Results for point defects in crystals that contain oxygen: gap between filled and empty levels, change in volume per atom and distance to the site's neighbours

We calculate the gap between filled and empty levels, change in volume per atom and distance to the site's neighbours of 7 point defects in crystals that contain oxygen with vdW-DF3-opt1, using Quantum ESPRESSO 7.5, and collect the values in the table below.

```json
[
  {"crystal": "In2O3", "crystal structure": "R-3c", "defect": "Bi-doped, cell of 40 atoms", "gap between filled and empty levels (eV)": 0.95, "change in volume (%)": 1.69, "mean distance to neighbours (Å)": 2.3321},
  {"crystal": "PbO", "crystal structure": "P4/nmm", "defect": "Ge-doped, cell of 32 atoms", "gap between filled and empty levels (eV)": 1.07, "change in volume (%)": -2.03, "mean distance to neighbours (Å)": 2.0665},
  {"crystal": "ZnGa2O4", "crystal structure": "spinel", "defect": "Bi-doped, cell of 28 atoms", "gap between filled and empty levels (eV)": 0.00, "change in volume (%)": 6.71, "mean distance to neighbours (Å)": 2.2031},
  {"crystal": "SrTiO3", "crystal structure": "cubic perovskite", "defect": "Ge-doped, cell of 40 atoms", "gap between filled and empty levels (eV)": 1.99, "change in volume (%)": -1.01, "mean distance to neighbours (Å)": 1.9056},
  {"crystal": "GeO2", "crystal structure": "P4_2/mnm", "defect": "Ta-doped, cell of 48 atoms", "gap between filled and empty levels (eV)": 0.00, "change in volume (%)": 2.84, "mean distance to neighbours (Å)": 1.9805},
  {"crystal": "PbO2", "crystal structure": "rutile", "defect": "12.5% C", "gap between filled and empty levels (eV)": 0.00, "change in volume (%)": 4.55, "mean distance to neighbours (Å)": 2.2860},
  {"crystal": "InGaZnO4", "crystal structure": "R3m", "defect": "Rh-doped, cell of 28 atoms", "gap between filled and empty levels (eV)": 0.53, "change in volume (%)": -1.79, "mean distance to neighbours (Å)": 2.0721}
]
```

Where the gap between filled and empty levels is larger, the change in volume per atom is mostly smaller. Counter to this tendency, the change in volume per atom of Bi-doped In2O3 (1.69 %) is larger than that of Rh-doped InGaZnO4 (−1.79 %), even though the gap between filled and empty levels of Bi-doped In2O3 is larger (0.95 eV vs 0.53 eV).